The table below lists the lattice parameter c and reflectance at 589 nm of 8 crystals of space group R-3. All values were calculated with PBEsol in VASP.

```
crystal      c (Å)  reflectance at 589 nm (%)
LiVO3      13.9588                         25
VAuO3      16.7409                         44
Ba2TaBiO6  14.6481                         20
La2AlInO6  13.4214                         15
La2AlGaO6  13.1643                         15
VAgO3      16.0042                         40
TiNiO3     13.5584                         31
VCuO3      13.9786                         56
```

For VCuO3 56 %, VAgO3 40 %, VAuO3 44 %, where one element was exchanged for the one below it in its group, the reflectance at 589 nm showed no steady trend. Crystals with a higher reflectance at 589 nm tended to have a larger lattice parameter c as well.

An exception to this was TiNiO3: its reflectance at 589 nm (31 %) was higher than that of Ba2TaBiO6 (20 %), but its lattice parameter c (13.5584 Å) was smaller than that of Ba2TaBiO6 (14.6481 Å). The 4 crystals that contain vanadium had a mean reflectance at 589 nm of 41 %, while the mean for the remaining crystals was 20 %.